I ran PBE+D3(BJ) calculations in GPAW 26.7.0 for 11 crystals of four elements, and the table below gives the formation energy, density and mean nearest-neighbour distance that came out of them. The mean atomic mass in the table is not a result of the calculations but follows directly from the formula.

| crystal | formation energy (eV/atom) | density (g/cm³) | mean nearest-neighbour distance (Å) | mean atomic mass (u) |
|---|---|---|---|---|
| LuIn2Bi2As (P-6m2) | -0.1466 | 6.92 | 2.7712 | 150 |
| TaWMo2Te8 (Pm) | -0.2486 | 8.98 | 2.7410 | 131 |
| Ga2Tl2TeSe3 (P3m1) | -0.2778 | 6.65 | 2.6363 | 114 |
| ZnHgPI (P3m1) | -0.2489 | 6.43 | 2.5473 | 106 |
| Ta2Nb2Se7S (Cm) | -0.8522 | 7.44 | 2.5492 | 94 |
| Ta2W2SeS7 (P3m1) | -1.0109 | 7.77 | 2.4478 | 86 |
| Mo2TeSeS2 (Cm) | -0.7307 | 6.65 | 2.4746 | 77 |
| ReMo3SeS7 (P3m1) | -0.8164 | 6.17 | 2.4088 | 65 |
| NbWMoS6 (P1) | -1.0611 | 5.98 | 2.4093 | 63 |
| Nb3MoSeS7 (P3m1) | -1.0966 | 5.04 | 2.4582 | 57 |
| ZrTiSn2S8 (P2/m) | -0.9781 | 4.11 | 2.5116 | 53 |

No crystal in the table has a mean nearest-neighbour distance above that of LuIn2Bi2As, which is 2.7712 Å, or below that of ReMo3SeS7, which is 2.4088 Å. The mean atomic mass and the mean nearest-neighbour distance broadly go together here, so that a higher mean atomic mass usually comes with a larger mean nearest-neighbour distance. Ta2W2SeS7 and ZrTiSn2S8 go against the trend. With a mean atomic mass of 86 u, Ta2W2SeS7 lies above ZrTiSn2S8 at 53 u, while its mean nearest-neighbour distance is smaller, at 2.4478 Å against 2.5116 Å. A further case is ReMo3SeS7 set against Nb3MoSeS7. Even though the mean atomic mass of ReMo3SeS7 (65 u) is higher than that of Nb3MoSeS7 (57 u), its mean nearest-neighbour distance is smaller, at 2.4088 Å compared with 2.4582 Å for Nb3MoSeS7.